Listed here are distance to the site's neighbours and substitution energy for 14 point defects in crystals that contain silicon. The values were obtained from calculations with PET-OMat-S in UPET 0.3.1.

```
crystal     crystal structure                      defect  mean distance to neighbours (Å)  substitution energy (eV)
ZrTiSi2Ge2                 C2  Cu-doped, cell of 36 atoms                           2.9553                      1.09
TaSi4C5                  P3m1  Bi-doped, cell of 40 atoms                           2.3905                      4.33
HfNi2Si2               I4/mmm  As-doped, cell of 45 atoms                           2.3282                      0.69
TiTaSi4                  F222   V-doped, cell of 36 atoms                           2.8311                      0.37
Si4GeC3                 P-43m  Ga-doped, cell of 32 atoms                           2.1650                      0.78
Si3C                     P3m1  As-doped, cell of 32 atoms                           2.3395                      0.16
Si2GeC                    R3m   V-doped, cell of 28 atoms                           2.2207                     -0.27
Si                    diamond  Ru-doped, cell of 54 atoms                           2.3283                      1.57
PtSi                     Pnma  Re-doped, cell of 32 atoms                           2.6634                      0.82
SiGe2                    Cmcm   B-doped, cell of 24 atoms                           2.1425                      0.78
TiSiC2                   P3m1  Bi-doped, cell of 48 atoms                           2.2596                      3.06
Si3N4                    P31c   V-doped, cell of 28 atoms                           1.8794                      1.82
Si5Ge2Sn                 P3m1  Al-doped, cell of 32 atoms                           2.4388                      0.18
Si3Sn                    P3m1   P-doped, cell of 36 atoms                           2.3576                     -0.40
```

The distance to the site's neighbours and the substitution energy do not appear to be related in any clear way here. A mean distance to the site's neighbours of 2.6820 Å is found for the 3 crystals that contain titanium. For the others, the mean is 2.2958 Å. Values of substitution energy of 4.33 eV for Bi-doped TaSi4C5 and -0.40 eV for P-doped Si3Sn are found, despite nearly equal values of distance to the site's neighbours of 2.3905 Å and 2.3576 Å. Cu-doped ZrTiSi2Ge2 shows the largest distance to the site's neighbours of the table and V-doped Si3N4 the smallest. Neutral defects are assumed throughout, with energies for atoms exchanged with the pure elements.